Calculations with MACE-MPA-0 in MACE have now been completed for 6 crystals that contain phosphorus, and the table presents the resulting formation energy and elastic constant C13.

```
crystal,structure,formation energy (eV/atom),C13 (GPa)
NbP,I4_1md,-0.977,127.8
AlGa6As3P4,R3m,-0.420,42.6
Ga5As4P,R3m,-0.362,36.9
NbP2,I4/mmm,-0.581,125.2
CdFe4P4S,I4/mmm,0.098,59.5
Mg4PbAs2P2,P4/mmm,-0.234,31.2
```

Where the formation energy is higher, the elastic constant C13 is usually lower. CdFe4P4S and Ga5As4P form an exception: the higher formation energy belongs to CdFe4P4S (0.098 eV/atom, compared with −0.362 eV/atom), whereas its elastic constant C13 (59.5 GPa) is higher than that of Ga5As4P (36.9 GPa). The highest formation energy in the table belongs to CdFe4P4S (0.098 eV/atom), the lowest to NbP (−0.977 eV/atom).